Given: the minimum direct gaps of 11 crystals of four elements, as calculated with SCAN in GPAW 26.7.0. Before these calculations, the crystal structures were relaxed with LDA. Unlike the other columns, the mean atomic mass comes from the formula, not from the calculations.

| crystal | structure | mean atomic mass (u) | minimum direct gap (eV) |
|---|---|---|---|
| Mg2TiGeO6 | R3 | 27 | 3.9 |
| ScAlGa2O6 | R3 | 31 | 4.8 |
| Ca2ScTaO6 | P4/mmm | 40 | 2.4 |
| ScAlGa2S6 | R3 | 40 | 2.1 |
| ScInCu2O4 | P-3m1 | 44 | 1.8 |
| LaAl2BiO6 | P4/mmm | 50 | 3.6 |
| Ba2ScTaO6 | P4/mmm | 60 | 1.5 |
| ScAlGa2Se6 | R3 | 69 | 1.2 |
| Zn4TeSe2S | Amm2 | 72 | 1.1 |
| GaIn2AsP2 | Imm2 | 73 | 1.1 |
| AlGa4In3As8 | R3m | 78 | 0.4 |

Where the minimum direct gap is larger, the mean atomic mass tends to be lower. LaAl2BiO6 breaks this tendency: its minimum direct gap is larger than that of ScAlGa2S6 (3.6 eV against 2.1 eV), yet its mean atomic mass is higher (50 u against 40 u). ScAlGa2O6 has the largest minimum direct gap in the table, 4.8 eV. AlGa4In3As8 has the smallest minimum direct gap, 0.4 eV.